**The mean nearest-neighbour distance and density of crystals of space group P4/mmm that contain platinum**

Calculated mean nearest-neighbour distance and density are given for 10 crystals of space group P4/mmm that contain platinum. The calculations were done with MACE-MPA-0 in MACE.

```
crystal      mean nearest-neighbour distance (Å)  density (g/cm³)
La2VPtO6                                   2.159             7.95
NiPt3Si4Ge4                                2.503             8.57
Ni9PdPt2                                   2.581            11.64
Fe5Ni2Pt3                                  2.593            12.39
CdPt5As                                    2.620            16.55
FeCuPt2                                    2.668            15.11
PtIr                                       2.758            21.56
FeAgPt2                                    2.773            15.07
FeAuPt2                                    2.791            17.26
Hf2CuPt                                    2.841            14.34
```

- In most cases, a larger mean nearest-neighbour distance goes with a higher density. Exceptions may occur.
- Against this tendency, the density of Hf2CuPt (14.34 g/cm³) is lower than that of CdPt5As (16.55 g/cm³), although Hf2CuPt has a larger mean nearest-neighbour distance (2.841 Å against 2.620 Å).
- Compare PtIr and FeAgPt2. Their mean nearest-neighbour distance is close (2.758 Å, 2.773 Å). Their density clearly differs (21.56 g/cm³, 15.07 g/cm³).
- The crystals that contain nickel number 3. A mean density of 10.87 g/cm³ is found for them, against 15.41 g/cm³ for the rest.
- For FeCuPt2 15.11 g/cm³, FeAgPt2 15.07 g/cm³, FeAuPt2 17.26 g/cm³, a single element moves down its group. The density does not follow a single direction.